Effective electron mass and minimum direct gap across crystals with the rock-salt structure

Here we have 8 crystals with the rock-salt structure, and the table gives their effective electron mass and minimum direct gap as we calculate them with GLLB-SC in GPAW. We take the crystal structures as relaxed beforehand with PBEsol, and compute everything here on top of them. Unlike the other columns, the mean atomic mass follows from the formula rather than from the calculations.

```
crystal  electron mass (mₑ)  mean atomic mass (u)  minimum direct gap (eV)
CaO                    0.63                 28.04                      7.6
LiI                    0.53                 66.92                      7.3
LiH                    0.38                  3.97                      6.3
BaS                    0.46                 84.70                      4.5
BaO                    0.52                 76.66                      4.4
SrTe                   0.36                107.61                      4.0
BaTe                   0.38                132.47                      3.5
ZnO                    0.22                 40.69                      3.4
```

The table shows a clear tendency. Crystals whose minimum direct gap is larger mostly have an effective electron mass that is larger too. LiH breaks this: its minimum direct gap is 6.3 eV against 4.4 eV for BaO, so it has the larger minimum direct gap, yet its effective electron mass of 0.38 mₑ is smaller than the 0.52 mₑ of BaO. The effective electron mass runs from 0.22 mₑ for ZnO up to 0.63 mₑ for CaO.